**Calculated elastic constant C33, shear modulus and minimum optical phonon frequency for crystals that contain indium**

The following table covers 10 crystals that contain indium and gives their elastic constant C33, shear modulus and minimum optical phonon frequency as calculated with PET-MAD-S 1.6 in UPET 0.3.1. We take the mean atomic mass from the formula. It is not a calculation result.

| crystal | C33 (GPa) | shear modulus (GPa) | min. optical phonon at Γ (cm⁻¹) | mean atomic mass (u) |
|---|---|---|---|---|
| GaIn2Sb3 (I-4m2) | 65.5 | 23.70 | 46.0 | 110.77 |
| Ga2InAu3C3 (P-62m) | 370.6 | 33.65 | 17.5 | 97.91 |
| In2SbP (R3m) | 98.5 | 23.30 | 43.8 | 95.59 |
| Ga2InSb2As (I-4m2) | 76.3 | 27.71 | 46.7 | 95.45 |
| In3SbP2 (P3m1) | 106.8 | 25.60 | 39.5 | 88.03 |
| InCuSeS (P3m1) | 116.7 | 18.87 | 37.2 | 72.35 |
| GaInAg2O4 (P-3m1) | 356.4 | 33.09 | 26.0 | 58.03 |
| AlInB2As4 (R3m) | 208.4 | 46.61 | 42.5 | 57.89 |
| YSc2In2N5 (R3m) | 359.8 | 109.40 | 82.5 | 47.85 |
| VInC2 (R3m) | 221.8 | 44.59 | 122.9 | 47.45 |

YSc2In2N5 has the highest shear modulus in the table, at 109.40 GPa, and InCuSeS the lowest, at 18.87 GPa. The shear modulus and the elastic constant C33 mostly increase together across the table. Ga2InSb2As and InCuSeS go the other way. Ga2InSb2As has the higher shear modulus, 27.71 GPa against 18.87 GPa, and still its elastic constant C33 is lower, 76.3 GPa against 116.7 GPa. Averaged over the 4 crystals that contain antimony, the shear modulus is 25.08 GPa. The other crystals average 47.70 GPa.